The table covers 9 crystals of space group P4/mmm. Their net spin moments per atom were obtained from calculations with BLYP in SIESTA. The crystal structures had been relaxed beforehand with PBEsol. No calculation is involved in the mean atomic mass. It is fixed by the formula.

\begin{tabular}{lrr}
\hline
crystal & mean atomic mass (u) & net moment per atom (μB) \\
\hline
MnNi & 56.8 & 0.00 \\
MnPd & 80.7 & 0.00 \\
MnPt & 125.0 & 0.00 \\
CoNi2PtMo4 & 94.4 & 0.15 \\
CoNi & 58.8 & 1.14 \\
FeNiPt2 & 126.2 & 1.15 \\
FeNi2Pt & 92.1 & 1.18 \\
MnFeNi6 & 57.9 & 1.20 \\
Fe2CoCu & 58.5 & 1.64 \\
\hline
\end{tabular}

The net spin moment per atom of FeNi2Pt (1.18 μB) is close to that of MnFeNi6 (1.20 μB). Their mean atomic masses, 92.1 u and 57.9 u, are not. In this set, knowing the net spin moment per atom gives no useful indication of the mean atomic mass.